**Calculated maximum shift of a host atom and defect formation energy of point defects in crystals that contain mercury**

Calculations with SevenNet-l3i5 in SevenNet provided the maximum shift of a host atom and defect formation energy of 8 point defects in crystals that contain mercury, which are summarized in the table below.

<table>
<tr><th>crystal</th><th>crystal structure</th><th>defect</th><th>max. shift of a host atom (Å)</th><th>defect formation energy (eV)</th></tr>
<tr><td>InHg</td><td>R-3m</td><td>N interstitial, cell of 33 atoms</td><td>0.792</td><td>1.4</td></tr>
<tr><td>Cd2Hg3Te3Se2</td><td>Cm</td><td>F interstitial, cell of 31 atoms</td><td>0.252</td><td>-2.4</td></tr>
<tr><td>Cu6Hg3As4S12</td><td>R3</td><td>As-on-S antisite (site 4 of 4), cell of 25 atoms</td><td>0.196</td><td>0.7</td></tr>
<tr><td>CdHg2Se3</td><td>P3m1</td><td>Hg vacancy (site 1 of 2), cell of 23 atoms</td><td>0.252</td><td>1.4</td></tr>
<tr><td>ZnHgS2</td><td>R3m</td><td>Hg vacancy, cell of 27 atoms</td><td>0.342</td><td>1.6</td></tr>
<tr><td>Mg3Zn3CdHg5S12</td><td>P31m</td><td>Hg vacancy (site 2 of 3), cell of 23 atoms</td><td>0.300</td><td>2.0</td></tr>
<tr><td>HgPd</td><td>P4/mmm</td><td>Hg vacancy, cell of 31 atoms</td><td>0.189</td><td>0.3</td></tr>
<tr><td>CdHgSeS</td><td>R3m</td><td>F interstitial, cell of 29 atoms</td><td>0.176</td><td>-2.0</td></tr>
</table>

- The defect formation energy and the maximum shift of a host atom tend to rise together: a higher defect formation energy usually comes with a larger maximum shift of a host atom.
- Not every pair follows the rule. For the Hg vacancy in Mg3Zn3CdHg5S12 the defect formation energy is 2.0 eV and for the N interstitial in InHg it is 1.4 eV, yet the maximum shift of a host atom of the Hg vacancy in Mg3Zn3CdHg5S12 (0.300 Å) is smaller than that of the N interstitial in InHg (0.792 Å).
- The comparison of the Hg vacancy in HgPd with the F interstitial in Cd2Hg3Te3Se2 also runs against the tendency. Although the defect formation energy of the Hg vacancy in HgPd is higher (0.3 eV against -2.4 eV), its maximum shift of a host atom of 0.189 Å is smaller than the 0.252 Å found for the F interstitial in Cd2Hg3Te3Se2.

The defect energies are for neutral defects, with atoms exchanged with the pure elements.